Below are 19 crystals that contain tungsten with their bulk modulus and elastic constant C33. The values come from PBEsol calculations run in VASP 6.6.1.

```json
[
  {"crystal": "HfWTe8", "structure": "P422", "bulk modulus (GPa)": 40, "C33 (GPa)": 83},
  {"crystal": "Ti2Al5W", "structure": "P4/mmm", "bulk modulus (GPa)": 132, "C33 (GPa)": 210},
  {"crystal": "WS3", "structure": "P6/mmm", "bulk modulus (GPa)": 78, "C33 (GPa)": 217},
  {"crystal": "WAs2", "structure": "I4/mcm", "bulk modulus (GPa)": 175, "C33 (GPa)": 256},
  {"crystal": "WP", "structure": "I4_1md", "bulk modulus (GPa)": 261, "C33 (GPa)": 348},
  {"crystal": "TiWN", "structure": "I4_1md", "bulk modulus (GPa)": 271, "C33 (GPa)": 358},
  {"crystal": "Nb5WMo4", "structure": "P4/mmm", "bulk modulus (GPa)": 237, "C33 (GPa)": 405},
  {"crystal": "Al3Ru3W2", "structure": "P-6m2", "bulk modulus (GPa)": 233, "C33 (GPa)": 426},
  {"crystal": "WSi2", "structure": "P6_222", "bulk modulus (GPa)": 235, "C33 (GPa)": 439},
  {"crystal": "TiTaW2Mo4", "structure": "P4/mmm", "bulk modulus (GPa)": 263, "C33 (GPa)": 454},
  {"crystal": "TiWC", "structure": "P3m1", "bulk modulus (GPa)": 257, "C33 (GPa)": 485},
  {"crystal": "TiCr2WC2", "structure": "P4mm", "bulk modulus (GPa)": 291, "C33 (GPa)": 528},
  {"crystal": "WO3", "structure": "P6/mmm", "bulk modulus (GPa)": 186, "C33 (GPa)": 595},
  {"crystal": "VWC2", "structure": "P-3m1", "bulk modulus (GPa)": 346, "C33 (GPa)": 692},
  {"crystal": "W2MoN3", "structure": "P-6m2", "bulk modulus (GPa)": 388, "C33 (GPa)": 730},
  {"crystal": "Ir3Ru3W2", "structure": "P-6m2", "bulk modulus (GPa)": 371, "C33 (GPa)": 747},
  {"crystal": "WMoN2", "structure": "P6_3/mmc", "bulk modulus (GPa)": 399, "C33 (GPa)": 813},
  {"crystal": "Ta2WCN2", "structure": "P3m1", "bulk modulus (GPa)": 373, "C33 (GPa)": 875},
  {"crystal": "W3Mo2C5", "structure": "P-6m2", "bulk modulus (GPa)": 394, "C33 (GPa)": 953}
]
```

There is a broad trend in the table. A higher elastic constant C33 tends to go with a higher bulk modulus, though not in every case. WO3 and TiWN go against this. Although WO3 has the higher elastic constant C33 of the two (595 GPa and 358 GPa), its bulk modulus of 186 GPa is lower than the 271 GPa of TiWN. The mean bulk modulus is 358 GPa for the 4 crystals that contain nitrogen and 233 GPa for all others. Whether all of these crystals can be made is not answered by such calculations. Some exist only on paper.